Set out below are the mean nearest-neighbour distance and formation energy of 14 crystals of space group P4/mmm that contain germanium. Every value was calculated with VASP, using LDA.

| crystal | mean nearest-neighbour distance (Å) | formation energy (eV/atom) |
|---|---|---|
| ZrTiGe2O6 | 2.0805 | -2.341 |
| ZrSiGe2O6 | 1.9826 | -2.210 |
| Ca6SiGeO2 | 2.4917 | -1.780 |
| Sr6SiGeO2 | 2.6758 | -1.575 |
| Pt4SiGe | 2.4617 | -0.574 |
| Pd4SiGe | 2.4433 | -0.570 |
| GeSnSe2 | 2.8661 | -0.317 |
| Fe2Ni4SiGe | 2.4441 | -0.278 |
| ZrVGe2 | 2.5811 | -0.268 |
| SiGePb6O2 | 2.6394 | -0.256 |
| CoNi3Ge8 | 2.4162 | -0.245 |
| Fe2Pd4SiGe | 2.6163 | -0.235 |
| GeSnTeS | 2.8791 | -0.149 |
| ZnCo6GeC2 | 1.9701 | -0.142 |

Knowing the mean nearest-neighbour distance of a crystal in this set would tell one little about its formation energy. With mean nearest-neighbour distances of 1.9826 Å and 1.9701 Å, ZrSiGe2O6 and ZnCo6GeC2 are hardly distinguishable in this respect, yet the formation energy is -2.210 eV/atom for the one and -0.142 eV/atom for the other. Of the crystals in the table, GeSnTeS has the largest mean nearest-neighbour distance, at 2.8791 Å, and ZnCo6GeC2 the smallest, at 1.9701 Å.